## Films with (001) faces: minimum direct gap, ionisation energy and electron affinity

Listed here are 8 films with (001) faces and their minimum direct gap, ionisation energy and electron affinity, each value calculated by GPAW with WC. All structures had been relaxed with PBEsol before these calculations.

| crystal | crystal structure | film | minimum direct gap (eV) | ionisation energy (eV) | electron affinity (eV) |
|---|---|---|---|---|---|
| KF(001) | rock salt | 10.6 Å | 5.352 | 6.04 | 0.7 |
| SiO2(001) | P4_12_12 | 8.8 Å | 3.764 | 8.08 | 4.3 |
| AgAsO2(001) | C2 | 12.6 Å | 2.331 | 5.17 | 2.9 |
| ZnO(001) | rock salt | 12.8 Å | 2.227 | 5.19 | 4.4 |
| Sc2AlN3(001) | Immm | 18.3 Å | 0.688 | 3.32 | 2.7 |
| PbSe(001) | – | 9 Å, Pb at the surface | 0.646 | 4.43 | 3.8 |
| Ge2PbSe3(001) | – | 9 Å, Ge at the surface | 0.605 | 5.30 | 4.7 |
| SnO2(001) | rutile | 8.0 Å | 0.579 | 6.48 | 5.9 |

On the whole, electron affinity runs against minimum direct gap: the larger the minimum direct gap, the smaller the electron affinity, with exceptions. One exception: the minimum direct gap of SiO2(001) is larger than that of Sc2AlN3(001), 3.764 eV against 0.688 eV, yet its electron affinity, 4.3 eV, is larger than 2.7 eV.